## Calculated minimum direct gap, formation energy and mean nearest-neighbour distance for crystals that contain sulfur

The table lists 6 crystals that contain sulfur. For each, it gives the minimum direct gap, formation energy and mean nearest-neighbour distance. All values were calculated with PBEsol in VASP.

\begin{tabular}{lrrrr}
\hline
crystal & structure & minimum direct gap (eV) & formation energy (eV/atom) & mean nearest-neighbour distance (Å) \\
\hline
AgBiS2 & R3m & 1.509 & -0.118 & 2.549 \\
ScCuS2 & I-42d & 1.334 & -1.168 & 2.329 \\
Bi3SbTe3S3 & Cm & 0.623 & -0.221 & 2.811 \\
MgZn5Te3S3 & P3m1 & 0.426 & -0.646 & 2.454 \\
Cd4TeSeS2 & Pm & 0.214 & -0.514 & 2.576 \\
Hf2Sn2SeS7 & Cm & 0.200 & -0.929 & 2.537 \\
\hline
\end{tabular}

AgBiS2 has the highest formation energy in the table, at -0.118 eV/atom. ScCuS2 has the lowest, at -1.168 eV/atom. There is a trend here. Where the formation energy is higher, the mean nearest-neighbour distance is mostly larger as well. Not every pair fits. AgBiS2 has the higher formation energy, -0.118 eV/atom compared with -0.221 eV/atom for Bi3SbTe3S3. Its mean nearest-neighbour distance, 2.549 Å, is smaller than the 2.811 Å of Bi3SbTe3S3.